The table lists the volume per atom and density of 12 crystals that contain phosphorus, calculated with PBE+D3(BJ) in VASP 6.6.1. Mean atomic masses follow directly from the formulas and are not calculation results.

```
crystal      structure  volume per atom (Å³)  density (g/cm³)  mean atomic mass (u)
PH12C6SN3          R3m                   8.9             1.54                  8.23
PCS4             F-43m                  22.0             2.15                 28.54
BP               P-6m2                  15.6             2.22                 20.89
LiP2             P-3m1                  16.4             2.33                 22.96
AlP           wurtzite                  20.2             2.38                 28.98
AlP8              Pmm2                  17.8             2.85                 30.53
PCS4            I4/mmm                  15.3             3.09                 28.54
PN                Pmmm                  11.2             3.34                 22.49
PF2        cubic Laves                  10.8             3.53                 22.99
PN           rock salt                  10.0             3.73                 22.49
ZrP           P6_3/mmc                  18.1             5.61                 61.10
PtP           wurtzite                  18.5            10.14                113.03
```

Values of volume per atom range from 8.9 Å³ for PH12C6SN3 to 22.0 Å³ for PCS4 (F-43m). A higher mean atomic mass mostly goes with a larger volume per atom, though not in every case. Compared with BP, PF2 has a higher mean atomic mass (22.99 u versus 20.89 u) and yet a smaller volume per atom (10.8 Å³ versus 15.6 Å³). ZrP and PCS4 (F-43m) likewise deviate from the trend. With 61.10 u, the mean atomic mass of ZrP is higher than the 28.54 u of PCS4 (F-43m), but the volume per atom of ZrP is smaller: 18.1 Å³ against 22.0 Å³. Grouping the crystals by whether they contain nitrogen gives a mean volume per atom of 10.0 Å³ for the 3 that do and 17.2 Å³ for the others.